Table 1 gives calculated values of formation energy, mean nearest-neighbour distance and density for 11 crystals that contain manganese. The calculations used MACE-MPA-0 and were run in MACE 0.3.16. The mean atomic mass is included for reference. It is obtained from the formula rather than computed.

```
crystal,structure,formation energy (eV/atom),mean nearest-neighbour distance (Å),density (g/cm³),mean atomic mass (u)
Mn3B4,Immm,-0.488,1.8971,6.549,29.7
Mn4Co4CN,P4/mmm,0.006,2.0170,7.609,48.2
MnCu2GeS4,Pmn2_1,-0.425,2.2963,4.100,47.9
MnBe2Co,Heusler,-0.258,2.3020,5.831,33.0
MnCoAs,Pmm2,-0.176,2.3828,7.962,62.9
Mn2AsCl,P3m1,-0.152,2.4729,3.716,55.1
MgMn4S6,R-3,-0.709,2.4785,3.696,39.7
MnFe2Ni,P4/mmm,0.004,2.4849,8.386,56.3
MnAl2Ni,P4/mmm,-0.480,2.5289,5.502,41.9
MnCoPtGe,F-43m,-0.220,2.6140,11.521,95.4
Mn2Rh2Pb3Sb,Pm,-0.013,2.7149,9.853,132.4
```

The formation energy ranges from -0.709 eV/atom for MgMn4S6 to 0.006 eV/atom for Mn4Co4CN. The data show a tendency for the formation energy and the mean atomic mass to move together. A crystal with a higher formation energy mostly has a higher mean atomic mass. The trend does not hold for Mn4Co4CN relative to MnCoPtGe. The formation energy is higher for Mn4Co4CN (0.006 eV/atom) than for MnCoPtGe (-0.220 eV/atom). The mean atomic mass of Mn4Co4CN (48.2 u) is nonetheless lower than that of MnCoPtGe (95.4 u). MnBe2Co likewise breaks the pattern relative to MnAl2Ni. It has the higher formation energy of the two, -0.258 eV/atom compared with -0.480 eV/atom. Its mean atomic mass is nonetheless lower, 33.0 u compared with 41.9 u. These calculations leave open whether each crystal can be prepared. A number of them exist only on paper.